We calculated the density, formation energy, mean nearest-neighbour distance and minimum optical phonon frequency of 12 crystals of space group P3m1 that contain sulfur with PET-MAD-S 1.6, using UPET, and the results are given below.

| crystal | density (g/cm³) | formation energy (eV/atom) | mean nearest-neighbour distance (Å) | min. optical phonon at Γ (cm⁻¹) |
|---|---|---|---|---|
| Hg4TeS3 | 7.524 | -0.193 | 2.60 | 19.3 |
| Hg4Pb2Te3S3 | 6.908 | -0.269 | 2.75 | -32.0 |
| CdHg2Te2S | 6.915 | -0.350 | 2.71 | 15.8 |
| Zn2Hg2TeSe2S | 6.656 | -0.482 | 2.51 | 22.5 |
| Zn2CdHgS4 | 5.268 | -0.740 | 2.41 | 23.9 |
| MgZn6HgS8 | 4.375 | -0.986 | 2.36 | 19.1 |
| MgZnCd4S6 | 4.230 | -0.989 | 2.47 | 26.9 |
| Zn2Be2SeS3 | 3.794 | -1.013 | 2.20 | 57.0 |
| LiInS2 | 3.375 | -1.067 | 2.41 | 62.3 |
| LiGaS2 | 2.923 | -1.091 | 2.25 | 79.3 |
| Mg3Zn3SeS5 | 3.250 | -1.312 | 2.39 | 41.2 |
| LiAlS2 | 2.057 | -1.340 | 2.23 | 91.3 |

For minimum optical phonon frequency, the extremes were LiAlS2 at 91.3 cm⁻¹ and Hg4Pb2Te3S3 at -32.0 cm⁻¹. On the whole, the density fell as the minimum optical phonon frequency rose, though not in every case. Hg4TeS3 and Hg4Pb2Te3S3 went against this. Hg4TeS3 had the higher minimum optical phonon frequency, 19.3 cm⁻¹ against -32.0 cm⁻¹, but its density, 7.524 g/cm³, was higher than the 6.908 g/cm³ of Hg4Pb2Te3S3. For the crystals that contain lithium, 3 in all, the mean minimum optical phonon frequency came to 77.6 cm⁻¹. The others averaged 21.5 cm⁻¹. In the series LiAlS2 91.3 cm⁻¹, LiGaS2 79.3 cm⁻¹, LiInS2 62.3 cm⁻¹, where one element moved down its group, the minimum optical phonon frequency fell at each step. Hg4TeS3 (19.3 cm⁻¹) and MgZn6HgS8 (19.1 cm⁻¹) were close in minimum optical phonon frequency but far apart in density, at 7.524 g/cm³ and 4.375 g/cm³. In the phonon table, negative frequencies stood for imaginary ones, which meant that the structure was not stable in this form.